The table lists 9 crystals that contain hydrogen together with their longitudinal speed of sound and density. All values were calculated with PET-MAD-S 1.6 in UPET. The calculations describe the crystals, but not whether they can be made. Some of these crystals have never existed outside of calculations.

```
crystal	structure	longitudinal speed of sound (km/s)	density (g/cm³)
MgH2	rutile	8.221	1.458
Na4HF3	Pm-3m	5.784	2.525
Mg2Zn2H5F3	Cm	5.720	3.325
BaSrH4	P4/mmm	4.490	3.406
BaScGeH	P-6m2	4.415	4.633
Hf2Te2HF3	Fmmm	4.385	5.935
Ba4H3Cl4F	I-42m	3.856	4.234
CsRbH2	R-3m	2.788	3.123
Cs2PtH3F3	Fmm2	2.382	4.912
```

There is a general trend between the density and the longitudinal speed of sound. It is not strict, but a higher density mostly means a lower longitudinal speed of sound. BaScGeH and CsRbH2 run against this tendency. Although BaScGeH has the higher density (4.633 g/cm³, compared with 3.123 g/cm³ for CsRbH2), its longitudinal speed of sound of 4.415 km/s is higher than the 2.788 km/s of CsRbH2. The density ranges from 1.458 g/cm³ for MgH2 to 5.935 g/cm³ for Hf2Te2HF3. So Hf2Te2HF3 has the highest value, and MgH2 has the lowest.